Calculations with PBE in the unnamed plane-wave code provide the distance to the site's neighbours and change in volume per atom of the 9 point defects in crystals that contain carbon compiled below.

| crystal | crystal structure | defect | mean distance to neighbours (Å) | change in volume (%) |
|---|---|---|---|---|
| Si2GeC | Pmm2 | P-doped, cell of 32 atoms | 1.9620 | -0.188 |
| MoSiC2 | R3m | Bi-doped, cell of 28 atoms | 2.3222 | 4.457 |
| GeC | Imm2 | Al-doped, cell of 30 atoms | 1.9785 | -1.510 |
| Nb3VC2 | P3m1 | 12.5% N | 2.1769 | -0.343 |
| Ge3C | Cm | 3.7% Al | 1.9857 | -0.654 |
| Ta3Nb2C5 | R-3m | 11.1% Hf | 2.2701 | 0.672 |
| Cu3HgC | R-3m | In-doped, cell of 35 atoms | 2.8474 | 0.390 |
| HfTiCN | R3m | Mo-doped, cell of 28 atoms | 2.2444 | -1.206 |
| Al2Fe3Mo3C2 | P-4m2 | 16.7% Cr | 1.8740 | -2.244 |

The distance to the site's neighbours of In-doped Cu3HgC, 2.8474 Å, is the largest distance to the site's neighbours in the set. At the other end lies Al2Fe3Mo3C2 with 16.7% Cr, with 1.8740 Å. A larger distance to the site's neighbours generally goes with a larger change in volume per atom in this set. Mo-doped HfTiCN and P-doped Si2GeC run counter to this trend. The distance to the site's neighbours is 2.2444 Å for Mo-doped HfTiCN and 1.9620 Å for P-doped Si2GeC, whereas the change in volume per atom is -1.206 % and -0.188 %, so that the change in volume per atom of Mo-doped HfTiCN is smaller despite its larger distance to the site's neighbours. Averaged over the 3 crystals that contain germanium, the distance to the site's neighbours is 1.9754 Å. For the remaining crystals, the mean is 2.2892 Å.